We now look at 10 films that contain cobalt. Their density of states near the Fermi level, work function and net spin moment per atom, as given below, come from LDA calculations carried out in SIESTA 5.4.2. The crystal structures used here had been relaxed beforehand with PBEsol.

<table>
<tr><th>crystal</th><th>crystal structure</th><th>film</th><th>DOS within 0.2 eV of the Fermi level (states/eV per atom)</th><th>work function (eV)</th><th>net moment per atom (μB)</th></tr>
<tr><td>Fe2Co(100)</td><td>Fmmm</td><td>5.6 Å</td><td>1.2</td><td>3.95</td><td>2.3</td></tr>
<tr><td>Ti2Co3Pt15(111)</td><td>–</td><td>11 Å, Ti at the surface</td><td>1.5</td><td>5.42</td><td>0.4</td></tr>
<tr><td>FeCo2Ge(110)</td><td>Heusler</td><td>8.0 Å</td><td>0.7</td><td>4.86</td><td>1.2</td></tr>
<tr><td>FeCoNi(100)</td><td>I4mm</td><td>3.7 Å</td><td>1.3</td><td>4.25</td><td>1.8</td></tr>
<tr><td>FeCo2Ni(110)</td><td>P4/mmm</td><td>6.9 Å</td><td>1.3</td><td>4.69</td><td>1.7</td></tr>
<tr><td>Co5Ni(001)</td><td>P2/m</td><td>6.0 Å</td><td>1.4</td><td>5.20</td><td>1.5</td></tr>
<tr><td>FeCo2Pd2(001)</td><td>C2/m</td><td>10.4 Å</td><td>1.0</td><td>4.80</td><td>1.4</td></tr>
<tr><td>MnCoP(010)</td><td>Pnma</td><td>6.8 Å</td><td>0.7</td><td>4.55</td><td>0.9</td></tr>
<tr><td>Fe2Co3Pt15(111)</td><td>–</td><td>11 Å, Fe at the surface</td><td>1.4</td><td>5.62</td><td>0.8</td></tr>
<tr><td>Co2B(101)</td><td>I4/mcm</td><td>4.8 Å</td><td>1.3</td><td>4.89</td><td>0.7</td></tr>
</table>

- Crystals with a larger work function mostly have a smaller net spin moment per atom, although this is a tendency rather than a strict rule.
- Compare Co5Ni(001) with MnCoP(010). Although the work function of Co5Ni(001) (5.20 eV) is larger than that of MnCoP(010) (4.55 eV), the net spin moment per atom of Co5Ni(001) (1.5 μB) is larger than that of MnCoP(010) (0.9 μB).
- The net spin moment per atom ranges from 0.4 μB for Ti2Co3Pt15(111) up to 2.3 μB for Fe2Co(100).
- If we separate out the 6 crystals that contain iron, their net spin moment per atom averages 1.5 μB. For the rest, the average is 0.9 μB.